Computed band gap and density of crystals of space group Immm that contain oxygen

Using the unnamed code with PBEsol, I obtained band gap and density for 10 crystals of space group Immm that contain oxygen. These are listed in the table.

```json
[
  {"crystal": "Ti3VO8", "band gap (eV)": 0.0, "density (g/cm³)": 4.4},
  {"crystal": "Ca2CuO3", "band gap (eV)": 0.0, "density (g/cm³)": 4.3},
  {"crystal": "La2TaN3O", "band gap (eV)": 0.2, "density (g/cm³)": 8.4},
  {"crystal": "Zr4GeO10", "band gap (eV)": 1.3, "density (g/cm³)": 6.3},
  {"crystal": "Ba2CuO3", "band gap (eV)": 0.0, "density (g/cm³)": 6.5},
  {"crystal": "SiSnPb2O8", "band gap (eV)": 0.0, "density (g/cm³)": 8.0},
  {"crystal": "ZrHf2TiO8", "band gap (eV)": 2.6, "density (g/cm³)": 7.2},
  {"crystal": "Sr2CuO3", "band gap (eV)": 0.0, "density (g/cm³)": 5.6},
  {"crystal": "CsO", "band gap (eV)": 1.7, "density (g/cm³)": 4.9},
  {"crystal": "Ir3WO8", "band gap (eV)": 0.0, "density (g/cm³)": 11.4}
]
```

- No clear connection between the band gap and the density shows up in these results.
- I find the highest density for Ir3WO8 (11.4 g/cm³) and the lowest for Ca2CuO3 (4.3 g/cm³).
- The series Ca2CuO3 4.3 g/cm³, Sr2CuO3 5.6 g/cm³, Ba2CuO3 6.5 g/cm³ shows the density rising at each step down the group.

I note that calculations like these cannot tell which of the crystals can be made. Some of them exist only on paper.